**Table of density and mean nearest-neighbour distance for crystals of space group P2/m that contain oxygen**

Here 6 crystals of space group P2/m that contain oxygen are listed with density and mean nearest-neighbour distance. These values were calculated in SIESTA 5.4.2 with PBE. Mean atomic masses come from the chemical formula alone.

| crystal | mean atomic mass (u) | density (g/cm³) | mean nearest-neighbour distance (Å) |
|---|---|---|---|
| ZrW3O8 | 64.2 | 9.0 | 2.00 |
| Ta2NbWO8 | 63.9 | 9.0 | 2.02 |
| GaInCd4O6 | 60.8 | 7.5 | 2.24 |
| IrRu2WO8 | 58.8 | 8.9 | 1.96 |
| TaNbO5 | 50.6 | 4.8 | 1.87 |
| Cu4SiSnO8 | 37.8 | 5.9 | 1.94 |

At 2.24 Å, GaInCd4O6 has the largest mean nearest-neighbour distance in the table. At the other end stands TaNbO5, with 1.87 Å. A larger mean nearest-neighbour distance mostly goes with a higher mean atomic mass. This is a tendency, not a strict rule. Compare GaInCd4O6 with ZrW3O8. The mean nearest-neighbour distance of GaInCd4O6 is larger: 2.24 Å against 2.00 Å. The mean atomic mass of GaInCd4O6 is lower: 60.8 u against 64.2 u. The volumes here come from PBE. They are usually slightly too large, so the densities are slightly too low.